## Computed change in volume per atom, maximum atomic spin moment and distance to the site's neighbours of point defects in crystals that contain magnesium

The table lists the change in volume per atom, maximum atomic spin moment and distance to the site's neighbours of 17 point defects in crystals that contain magnesium, calculated with PBEsol in the unnamed code.

```
crystal    crystal structure                      defect  change in volume (%)  max. spin moment of an atom (μB)  mean distance to neighbours (Å)
Mg2Sc6O                Fm-3m  Mn-doped, cell of 36 atoms                 -1.35                               3.4                            3.076
Mg2InAgS4              I-42m                       5% Bi                  2.02                               0.3                            2.813
Mg2CdSeS2             Cmc2_1  Sb-doped, cell of 36 atoms                  1.53                               0.3                            2.771
MgSe                     R3m   P-doped, cell of 24 atoms                 -0.21                               0.4                            2.540
MgV2O6                  C2/m   P-doped, cell of 54 atoms                  0.66                               0.5                            2.421
Mg2PN3                Cmc2_1                    6.25% Sb                  2.63                               0.2                            2.408
La2MgHfO6             P2_1/c                     4.17% N                  0.45                               0.6                            2.311
MgGeO3                   R-3   P-doped, cell of 40 atoms                  4.52                               0.4                            2.302
Mg2VO4                spinel  Ag-doped, cell of 28 atoms                  2.76                               0.7                            2.292
MgSiN2                Pna2_1  Ge-doped, cell of 32 atoms                  5.98                               0.2                            2.225
MgO                rock salt  Pd-doped, cell of 54 atoms                  1.00                               1.2                            2.208
La2MgGeO6                R-3  Bi-doped, cell of 70 atoms                  3.02                               0.2                            2.151
MgTi2O5                 Cmcm  Cu-doped, cell of 48 atoms                  0.02                               0.6                            2.107
MgTa2O6             P4_2/mnm  Cu-doped, cell of 36 atoms                 -0.10                               0.6                            2.099
Mg2ZrO4                I-42d                     6.25% N                  1.09                               0.6                            2.060
MgZnCdO3                  Cm  Ni-doped, cell of 36 atoms                 -0.23                               1.5                            1.944
Mg3BN3              P6_3/mmc  Ge-doped, cell of 56 atoms                  1.50                               0.2                            1.772
```

Crystals with a larger change in volume per atom tend to have a smaller maximum atomic spin moment. Ag-doped Mg2VO4 departs from this trend. Its change in volume per atom is larger than that of P-doped MgSe (2.76 % against -0.21 %), yet its maximum atomic spin moment is larger (0.7 μB against 0.4 μB). The 3 crystals that contain nitrogen have a mean change in volume per atom of 3.37 %, compared with 1.08 % for the others.